# Calculated formation energy and mean nearest-neighbour distance for crystals of space group Ima2

This table holds the calculated formation energy and mean nearest-neighbour distance of 9 crystals of space group Ima2. The calculations were done in SevenNet at the SevenNet-l3i5 level. Keep in mind that the mean atomic mass comes from the chemical formula, not from the calculations.

```
crystal   formation energy (eV/atom)  mean atomic mass (u)  mean nearest-neighbour distance (Å)
Al2AsP                        -0.573                 39.96                                2.404
CoNiB                         -0.283                 42.81                                2.119
Ca2In2O5                      -2.129                 43.31                                2.148
Sr2In2O5                      -2.110                 53.88                                2.188
LiGaSe2                       -0.851                 58.65                                2.419
Ba2In2O5                      -2.055                 64.92                                2.243
Nb2WCN2                       -0.584                 68.28                                2.214
FeSnPb                         0.205                127.25                                2.805
InTlTeSe                      -0.460                131.44                                2.936
```

Looking at the mean nearest-neighbour distance column, the values range from 2.119 Å for CoNiB up to 2.936 Å for InTlTeSe. In most cases, the crystal with the larger mean nearest-neighbour distance also has the higher mean atomic mass. Al2AsP and Sr2In2O5 go against this tendency. With a mean nearest-neighbour distance of 2.404 Å, Al2AsP is above Sr2In2O5 (2.188 Å), while the mean atomic mass of Al2AsP, 39.96 u, is lower than that of Sr2In2O5, 53.88 u. Along Ca2In2O5 2.148 Å, Sr2In2O5 2.188 Å, Ba2In2O5 2.243 Å, where one element is replaced by the next one down its group, the mean nearest-neighbour distance goes up at each step.